Calculated substitution energy and distance to the site's neighbours for point defects in crystals that contain arsenic

This table collects calculated substitution energy and distance to the site's neighbours for 15 point defects in crystals that contain arsenic. The calculations used PET-OMat-S and were carried out in UPET.

```
crystal	crystal structure	defect	substitution energy (eV)	mean distance to neighbours (Å)
In6AsP5	C222	Mg-doped, cell of 24 atoms	-0.09	2.559
Cu3AsS4	Pmn2_1	Hg-doped, cell of 32 atoms	0.81	2.579
GaInAsN	P3m1	Pb-doped, cell of 36 atoms	1.05	2.526
AlIn2As2P	P3m1	Cd-doped, cell of 24 atoms	0.66	2.599
GaInAsP	Pmm2	Pb-doped, −1% biaxial strain in the (001) plane, cell of 32 atoms	1.21	2.693
AlAs	zinc blende	Te-doped, cell of 32 atoms	0.53	2.710
B3AsP2	Imm2	S-doped, cell of 30 atoms	0.47	2.018
Zn2SiGeAs4	I-4	In-doped, cell of 32 atoms	0.30	2.610
Ga3As2P	Cm	N-doped, cell of 36 atoms	1.11	2.083
AlGa4As5	R3m	Cd-doped, cell of 40 atoms	0.90	2.596
Na2Mn2AsP	P4mm	Sb-doped, cell of 24 atoms	1.31	2.611
BaPd2As2	I4/mmm	Y-doped, cell of 25 atoms	-0.27	3.406
Ga3Sb2As	P3m1	Ge-doped, cell of 24 atoms	0.61	2.504
NbAs	I4_1md	Mo-doped, cell of 36 atoms	1.00	2.611
Ag3AsO4	P-43n	Sn-doped, cell of 32 atoms	0.89	1.993
```

Of the crystals in the table, Y-doped BaPd2As2 has the largest distance to the site's neighbours, at 3.406 Å, and Sn-doped Ag3AsO4 has the smallest distance to the site's neighbours, at 1.993 Å. The data give no clear connection between substitution energy and distance to the site's neighbours.

The energies refer to neutral defects and to exchange of atoms with the pure elements.